### Crystals of space group P6_3/mmc: calculated formation energy, density of states near the Fermi level and density

For 12 crystals of space group P6_3/mmc, we calculated the formation energy, density of states near the Fermi level and density with PBEsol, using the unnamed code, and the results are collected in the table below.

\begin{tabular}{lrrr}
\hline
crystal & formation energy (eV/atom) & DOS within 0.2 eV of the Fermi level (states/eV per atom) & density (g/cm³) \\
\hline
MgTi2 & 0.296 & 1.8 & 3.73 \\
Cu3Pd & -0.086 & 0.3 & 10.11 \\
Pt2Bi3 & -0.221 & 0.5 & 13.81 \\
Ni3P & -0.316 & 0.8 & 8.37 \\
MgCuP & -0.416 & 0.1 & 4.30 \\
Al3Pt & -0.493 & 0.5 & 7.25 \\
LaInGe & -0.594 & 0.3 & 7.15 \\
MoN & -0.596 & 0.4 & 9.31 \\
NbPt3 & -0.673 & 0.6 & 18.29 \\
Nb2PC & -0.896 & 0.3 & 7.13 \\
InAuO2 & -1.003 & 0.2 & 9.75 \\
HfP & -1.373 & 0.2 & 9.93 \\
\hline
\end{tabular}

No clear connection between the formation energy and the density emerges from these values. Of the entries, 3 crystals contain platinum, and their mean density is 13.12 g/cm³, whereas the remaining crystals average 7.75 g/cm³.